The table below lists the maximum gap near the Fermi level, maximum shift of a host atom and maximum atomic spin moment of 11 point defects in crystals that contain gallium. I calculated all values with r2SCAN+rVV10 in the unnamed plane-wave code.

| crystal | crystal structure | defect | max. gap near the Fermi level (eV) | max. shift of a host atom (Å) | max. spin moment of an atom (μB) |
|---|---|---|---|---|---|
| GaIn3Se4 | P3m1 | Ga vacancy, cell of 31 atoms | 0.295 | 1.146 | 0.094 |
| Sr2GaSbO6 | I4/m | Sb vacancy, cell of 39 atoms | 2.493 | 0.195 | 0.679 |
| Sc3Ga2InN6 | Cm | Sc vacancy (site 2 of 3), cell of 23 atoms | 1.445 | 0.201 | 0.504 |
| Al3Ga5N8 | P3m1 | Ga vacancy (site 5 of 5), cell of 47 atoms | 1.586 | 0.182 | 0.578 |
| ScAl3Ga2N6 | Cm | N vacancy (site 3 of 6), cell of 35 atoms | 1.506 | 0.171 | 0.136 |
| Mn2Ga2S5 | P-3m1 | H interstitial, cell of 37 atoms | 0.261 | 0.620 | 4.436 |
| Al2GaInN4 | P-42m | In vacancy, cell of 31 atoms | 1.026 | 0.049 | 0.511 |
| Lu3GaO6 | R-3 | Ga vacancy (site 2 of 2), cell of 39 atoms | 4.292 | 0.169 | 0.268 |
| GaInS3 | R3c | Ga vacancy, cell of 39 atoms | 1.100 | 0.237 | 0.208 |
| Sc2AlGaO6 | R3 | Al vacancy, cell of 39 atoms | 4.442 | 0.323 | 0.491 |
| GaInCu2O4 | Pmma | In vacancy, cell of 31 atoms | 0.375 | 0.146 | 0.267 |

The maximum shifts of a host atom range from 0.049 Å for the In vacancy in Al2GaInN4 up to 1.146 Å for the Ga vacancy in GaIn3Se4. There is no obvious pattern connecting the maximum gap near the Fermi level with the maximum shift of a host atom in this set.